We used VASP with PBEsol to calculate the electron affinity, ionisation energy and minimum direct gap of 10 films with (001) faces that contain tellurium. The table shows the values.

| crystal | crystal structure | film | electron affinity (eV) | ionisation energy (eV) | minimum direct gap (eV) |
|---|---|---|---|---|---|
| YbPbTe2(001) | – | 12 Å, Pb at the surface | 3.61 | 4.28 | 0.90 |
| Sn2PbTe3(001) | – | 10 Å, Sn at the surface | 4.00 | 4.33 | 0.32 |
| Zn2Te3O8(001) | C2/c | 17.3 Å | 2.59 | 5.86 | 3.27 |
| PbTe(001) | – | 10 Å, Pb at the surface | 3.77 | 4.53 | 0.76 |
| TeO2(001) | – | 9 Å, Te at the surface | 2.90 | 5.29 | 2.61 |
| Cs2Te(001) | Pnma | 22.8 Å | 1.37 | 3.13 | 1.77 |
| Te3Se2O10(001) | – | 9 Å, Se at the surface | 3.81 | 6.13 | 2.53 |
| YbTe(001) | – | 12 Å, Yb at the surface | 3.49 | 4.77 | 1.28 |
| SnTe2(001) | Pa-3 | 7.5 Å | 3.78 | 4.33 | 0.62 |
| TaAlTeO3(001) | – | 10 Å, Te at the surface | 4.36 | 4.55 | 0.35 |

At 3.27 eV, the minimum direct gap of Zn2Te3O8(001) is the largest in the set. The minimum direct gap of Sn2PbTe3(001) is the smallest, at 0.32 eV. There is a tendency for the electron affinity to decrease as the minimum direct gap increases. An exception is Te3Se2O10(001). Its minimum direct gap is larger than that of YbPbTe2(001) (2.53 eV against 0.90 eV), but its electron affinity is larger: 3.81 eV against 3.61 eV. The 4 crystals that contain oxygen have a mean minimum direct gap of 2.19 eV. The others have a mean of 0.94 eV.